**Computed longitudinal speed of sound, mean nearest-neighbour distance and Debye temperature of selected crystals of three elements**

This table collects calculated longitudinal speed of sound, mean nearest-neighbour distance and Debye temperature for 6 crystals of three elements. The calculations were carried out in UPET with PET-OMat-S.

| crystal | structure | longitudinal speed of sound (km/s) | mean nearest-neighbour distance (Å) | elastic Debye temperature (K) |
|---|---|---|---|---|
| TiWN | Pmn2_1 | 6.2 | 2.0838 | 486.4 |
| ScBiN2 | C2/m | 5.5 | 2.2796 | 441.4 |
| W2MoSi6 | C222 | 6.6 | 2.5685 | 534.5 |
| CoNiW2 | Pmmm | 5.0 | 2.6451 | 356.6 |
| LiIn2Ir | Heusler | 3.8 | 2.8337 | 240.4 |
| BaPd2Bi2 | P4/mmm | 2.8 | 2.9891 | 144.4 |

- Looking at the mean nearest-neighbour distance, the two ends of the range are BaPd2Bi2 at 2.9891 Å and TiWN at 2.0838 Å.
- Crystals whose mean nearest-neighbour distance is larger mostly turn out to have a lower longitudinal speed of sound.
- W2MoSi6 goes against this. Its mean nearest-neighbour distance is larger than that of TiWN (2.5685 Å against 2.0838 Å), yet its longitudinal speed of sound is higher (6.6 km/s against 6.2 km/s).